## Results for crystals of space group P-3m1: density and minimum direct gap

For this sheet I ran r2SCAN+D3(BJ) calculations in the unnamed plane-wave code on 11 crystals of space group P-3m1. The table gives the resulting density and minimum direct gap.

```
crystal    density (g/cm³)  minimum direct gap (eV)
ZrSnS4                 4.1                      2.0
La2O3                  6.7                      4.3
HfSn3S8                4.8                      1.0
HfSnS4                 5.2                      2.0
ZrHfS4                 4.9                      1.8
HfW2O8                 6.4                      4.3
ZrHf2S6                5.3                      1.8
Bi2O3                 10.2                      1.9
LaScAl2O6              4.7                      4.2
HfTiS4                 4.7                      0.5
Mg2SiO4                3.2                      5.7
```

The density and the minimum direct gap do not appear to be related in any clear way here. The density ranges from 3.2 g/cm³ for Mg2SiO4 up to 10.2 g/cm³ for Bi2O3.